**Results for crystals of space group Pna2_1: lattice parameter a and lattice parameter b**

Listed below are 8 crystals of space group Pna2_1 together with their lattice parameter a and lattice parameter b. Each value comes from a calculation with SevenNet-l3i5+D3(BJ) in SevenNet 0.13.0.

```
crystal	a (Å)	b (Å)
SiO2	5.026	6.91
ZnGeN2	5.471	6.45
LiAlSe2	6.809	8.17
MgSiN2	5.265	6.45
MgGeN2	5.509	6.62
LiGaSe2	6.848	8.17
LiInSe2	7.229	8.38
AlAgO2	5.386	7.00
```

The lattice parameter b and the lattice parameter a mostly move in the same direction. A crystal with a larger lattice parameter b usually also has a larger lattice parameter a. Compare SiO2 and ZnGeN2: the lattice parameter b is larger for SiO2 (6.91 Å as opposed to 6.45 Å), yet the lattice parameter a of SiO2 is smaller, at 5.026 Å against 5.471 Å. AlAgO2 and MgGeN2 likewise go against the tendency. With a lattice parameter b of 7.00 Å, AlAgO2 is above MgGeN2 at 6.62 Å. Even so, the lattice parameter a of AlAgO2 is smaller: 5.386 Å against 5.509 Å.